**On the density and mean nearest-neighbour distance of crystals that contain aluminium**

This table collects calculated values of density and mean nearest-neighbour distance for 9 crystals that contain aluminium. The calculations used r2SCAN as implemented in the unnamed plane-wave code. No calculation enters the mean atomic mass. It is derived from the formula of each crystal.

```
crystal              density (g/cm³)  mean nearest-neighbour distance (Å)  mean atomic mass (u)
AlGa4Co5 (P4/mmm)                8.7                               2.4578                  60.1
Al4In2BiAs4P (P3m1)              4.8                               2.5012                  73.1
TiAlCoCu (P4mm)                  6.4                               2.4999                  49.3
AlWO4 (Cmmm)                     7.7                               1.8959                  45.8
AlIn3P2N2 (Amm2)                 5.1                               2.1926                  57.7
Hf2AlCu (Heusler)               10.5                               2.8412                 111.9
Al3Ga2InAs6 (Pm)                 4.6                               2.4639                  65.4
Al4Sb3P (P-43m)                  3.9                               2.5237                  63.0
Al3InAsP3 (Cm)                   3.4                               2.4021                  45.5
```

As a rule, a higher mean atomic mass goes with a larger mean nearest-neighbour distance, though the rule need not hold for every pair. AlGa4Co5 and TiAlCoCu form an exception. The mean atomic mass of AlGa4Co5 (60.1 u) is higher than that of TiAlCoCu (49.3 u). Even so, the mean nearest-neighbour distance of AlGa4Co5 (2.4578 Å) is smaller than that of TiAlCoCu (2.4999 Å).